For 14 crystals of space group Cm, the density and volume per atom given in the table were obtained from SevenNet-0 calculations performed with SevenNet 0.13.0. The mean atomic mass is listed for reference. It was not computed. It is fixed by the formula.

| crystal | density (g/cm³) | mean atomic mass (u) | volume per atom (Å³) |
|---|---|---|---|
| Ge2Sb2Te3Se2 | 5.509 | 103 | 31.1 |
| Si3GeSn6 | 4.879 | 87 | 29.6 |
| In6SbAsP4 | 4.911 | 84 | 28.4 |
| AlIn2P3 | 3.975 | 58 | 24.3 |
| Cs3Mg3BrCl8 | 3.154 | 56 | 29.3 |
| Si4Sn | 3.378 | 46 | 22.7 |
| Ba2SrTi3O9 | 5.472 | 43 | 13.1 |
| Ga4P3F3 | 3.984 | 43 | 17.9 |
| GaAlP2 | 3.154 | 40 | 20.9 |
| HfSi2GeO8 | 5.519 | 36 | 10.9 |
| MgZnGe2O6 | 4.805 | 33 | 11.4 |
| Zn2Al3GaO8 | 4.712 | 29 | 10.3 |
| Si9C | 2.447 | 26 | 18.0 |
| TiSiC2 | 3.547 | 25 | 11.7 |

- Start with the extremes. Ge2Sb2Te3Se2 has the largest volume per atom in the table, at 31.1 Å³. Zn2Al3GaO8 has the smallest, at 10.3 Å³.
- There is a trend here. As the mean atomic mass goes up, the volume per atom tends to go up too. Expect some exceptions.
- Not every pair follows the trend. For HfSi2GeO8 the mean atomic mass is 36 u and the volume per atom is 10.9 Å³. For Si9C they are 26 u and 18.0 Å³. So HfSi2GeO8 has the higher mean atomic mass, but its volume per atom is smaller.
- We see the same kind of exception for Zn2Al3GaO8 and TiSiC2. The mean atomic mass is higher for Zn2Al3GaO8 (29 u) than for TiSiC2 (25 u). The volume per atom does not follow. It is smaller for Zn2Al3GaO8 (10.3 Å³) than for TiSiC2 (11.7 Å³).
- Now group the crystals. Take the 4 that contain oxygen. Their volume per atom averages 11.4 Å³. For the rest, the average is 23.4 Å³.